For 8 elemental crystals, we report the volume per atom and density as obtained from calculations with LDA, run in ABINIT 10.8.3.

```json
[
  {"crystal": "K", "structure": "bcc", "volume per atom (Å³)": 64.0, "density (g/cm³)": 1.01},
  {"crystal": "Si", "structure": "Pm-3m", "volume per atom (Å³)": 15.6, "density (g/cm³)": 2.99},
  {"crystal": "P", "structure": "Imma", "volume per atom (Å³)": 15.0, "density (g/cm³)": 3.44},
  {"crystal": "Sb", "structure": "I4/mcm", "volume per atom (Å³)": 31.9, "density (g/cm³)": 6.33},
  {"crystal": "Sb", "structure": "Pmma", "volume per atom (Å³)": 28.1, "density (g/cm³)": 7.20},
  {"crystal": "Nb", "structure": "bcc", "volume per atom (Å³)": 17.2, "density (g/cm³)": 8.95},
  {"crystal": "Ce", "structure": "bcc", "volume per atom (Å³)": 24.3, "density (g/cm³)": 9.56},
  {"crystal": "Bi", "structure": "bcc", "volume per atom (Å³)": 29.9, "density (g/cm³)": 11.61}
]
```

In this table, the volume per atom and the density show no clear relation to each other. Throughout this data set, density is obtained by dividing the mean atomic mass in u by the volume per atom in Å³ and multiplying by 1.6605, which yields g/cm³.